Crystals of space group P-6m2, computed density and volume per atom

Calculated values of density and volume per atom for 8 crystals of space group P-6m2 follow. Method: PBE+D3(BJ). Program: GPAW. The column of mean atomic mass comes from the chemical formula alone. Calculations of this kind say nothing about synthesis. Some of the crystals listed exist only on paper.

```
crystal,density (g/cm³),volume per atom (Å³),mean atomic mass (u)
TaTeS,8.79,21.4,114
TaMo2SnSe8,7.30,21.3,94
MoSnSe2S2,5.86,20.6,73
Cu2PI,5.34,22.1,71
TaMoN2Cl2,7.15,14.5,63
PtMo3S8,5.85,17.5,62
MoSnS4,4.89,19.4,57
GeSiC2,3.47,14.9,31
```

A higher density mostly goes with a higher mean atomic mass in this table. TaMoN2Cl2 runs against this: its density is higher than that of MoSnSe2S2 (7.15 g/cm³ against 5.86 g/cm³), yet its mean atomic mass is lower (63 u against 73 u). Density is mean atomic mass over volume per atom. For MoSnSe2S2 the mass is larger, but the volume per atom is 20.6 Å³ against 14.5 Å³ for TaMoN2Cl2, so MoSnSe2S2 comes out less dense. Mean density: 7.75 g/cm³ for the 3 crystals that contain tantalum, 5.08 g/cm³ for the rest.